The table lists minimum optical phonon frequency, maximum zone-centre phonon frequency without LO shift and mean nearest-neighbour distance for 8 crystals of three elements. All values were calculated with MACE-MPA-0 in MACE.

```
crystal   structure  min. optical phonon at Γ (cm⁻¹)  max. phonon at Γ, no LO shift (cm⁻¹)  mean nearest-neighbour distance (Å)
InAg4Bi       P-6m2                           -27.48                                   120                                 2.87
ZnIn2Pd        Pmm2                            57.26                                   159                                 2.83
GaAlAs2       P-3m1                            95.01                                   221                                 2.66
Fe3CoNi8       P2/m                           114.23                                   264                                 2.50
HfTiC2         R-3m                           179.09                                   687                                 2.24
Ni2PCl        P-4m2                            96.20                                   362                                 2.23
Al2PN          R-3m                           164.08                                   341                                 2.22
CdNi3C        Pm-3m                           113.87                                   438                                 2.09
```

At 687 cm⁻¹, HfTiC2 has the highest maximum zone-centre phonon frequency without LO shift in the table. At the other end stands InAg4Bi, with 120 cm⁻¹. A higher maximum zone-centre phonon frequency without LO shift mostly goes with a smaller mean nearest-neighbour distance. This is a tendency, not a strict rule. One exception is HfTiC2. Its maximum zone-centre phonon frequency without LO shift of 687 cm⁻¹ exceeds the 341 cm⁻¹ of Al2PN. Its mean nearest-neighbour distance, 2.24 Å, is nevertheless larger than the 2.22 Å of Al2PN.

The table gives imaginary phonon frequencies with a negative sign. Any such entry indicates that this form of the structure is unstable.